### Calculated band gaps for crystals that contain caesium

Below you'll find band gaps for 6 crystals that contain caesium. These are calculated values. I used PySCF with RPBE. I didn't relax the structures with the method used here. They had been relaxed with PBE beforehand. The mean atomic mass column comes straight from the formula, not from the calculations.

```
crystal            mean atomic mass (u)  band gap (eV)
Cs2SnI4Br2 (Imm2)                   117           0.49
CsGeI2Br (Pmm2)                     108           1.42
CsGeI2Br (Fmmm)                     108           1.42
CsGeI2Br (C2)                       108           1.56
CsGeI2Br (Pmmm)                     108           1.73
CsRbCl2 (P4/mmm)                     72           5.16
```

There is a rough inverse trend. A larger band gap mostly comes with a lower mean atomic mass. Calculations like these cannot show that every crystal here can be made. Some of them are only known on paper.